For 14 crystals of three elements, the formation energy and density of states near the Fermi level were calculated with PBEsol using ABINIT. The results are given below. Unlike the other columns, the mean atomic mass follows directly from the formula.

```
crystal	structure	formation energy (eV/atom)	mean atomic mass (u)	DOS within 0.2 eV of the Fermi level (states/eV per atom)
Zr2Hf3N5	I4/mmm	-1.96	78.80	0.31
Ti3Mo2N5	I4/mmm	-1.31	40.55	0.51
HfCoB	P-62m	-0.71	82.74	0.36
Ti3Mo3Si4	Amm2	-0.64	54.38	0.75
Pb2SO	Pmma	-0.62	115.61	0.06
ZrHfAl4	F-43m	-0.50	62.94	0.36
WMoN2	P-6m2	-0.44	76.95	0.52
PdPt5Ge3	Amm2	-0.43	144.41	0.23
MgNiSb	half-Heusler	-0.42	68.25	0.48
TaVSi2	Immm	-0.32	72.02	0.58
VMoC	R3m	-0.30	52.97	0.78
LaAl2Ag	P4/nmm	-0.22	75.19	0.44
LiTlGe	half-Heusler	-0.10	94.65	0.13
Ge2SnPb	P-4m2	0.16	117.79	0.11
```

Crystals with a higher mean atomic mass tend to have a lower density of states near the Fermi level. The tendency does not hold for WMoN2 and ZrHfAl4. Although WMoN2 has the higher mean atomic mass, 76.95 u compared with 62.94 u, its density of states near the Fermi level of 0.52 states/eV per atom is higher than the 0.36 states/eV per atom of ZrHfAl4.

The density of states near the Fermi level ranges from 0.06 states/eV per atom for Pb2SO to 0.78 states/eV per atom for VMoC. The mean density of states near the Fermi level is 0.64 states/eV per atom among the 4 crystals that contain molybdenum and 0.31 states/eV per atom among the others.